Table of minimum direct gap and volume per atom for crystals of space group P4/mmm

The following table reports calculated minimum direct gap and volume per atom for 17 crystals of space group P4/mmm. The calculations were made with r2SCAN, and GPAW 26.7.0 was used throughout. The values of mean atomic mass are taken from the formula of each crystal and were not calculated.

| crystal | mean atomic mass (u) | minimum direct gap (eV) | volume per atom (Å³) |
|---|---|---|---|
| SnPb3Te4 | 156 | 0.554 | 34.084 |
| Pb4Se3S | 137 | 0.553 | 28.700 |
| CsSnIBrCl | 99 | 0.385 | 40.983 |
| SrCaTe2 | 96 | 2.079 | 35.232 |
| SrMgBr4 | 72 | 2.767 | 30.073 |
| SrCaAsBr | 71 | 0.179 | 29.586 |
| NbPbNO2 | 69 | 0.337 | 13.308 |
| BaZr2PbO6 | 62 | 3.951 | 14.583 |
| TaClO2 | 62 | 2.614 | 18.470 |
| NaLaHf2O6 | 61 | 4.315 | 13.701 |
| CsZn4P3 | 61 | 0.386 | 21.367 |
| K2PtCl4 | 59 | 2.163 | 28.947 |
| TaHO2 | 53 | 1.965 | 14.038 |
| Sr2TiPbO6 | 53 | 1.550 | 13.532 |
| WMoO6 | 47 | 0.567 | 13.595 |
| K2PdCl4 | 47 | 1.783 | 29.031 |
| NaN3 | 16 | 3.127 | 13.224 |

The values of volume per atom lie between 13.224 Å³, found for NaN3, and 40.983 Å³, found for CsSnIBrCl. Crystals with a higher mean atomic mass tend, on the whole, to have a larger volume per atom as well. The tendency does not hold for NbPbNO2 and K2PdCl4. With a mean atomic mass of 69 u, NbPbNO2 lies above K2PdCl4 at 47 u, yet the volume per atom of NbPbNO2 is smaller, with 13.308 Å³ against 29.031 Å³. Averaged over the 7 crystals that contain oxygen, the volume per atom amounts to 14.461 Å³. For the others, the average is 29.123 Å³.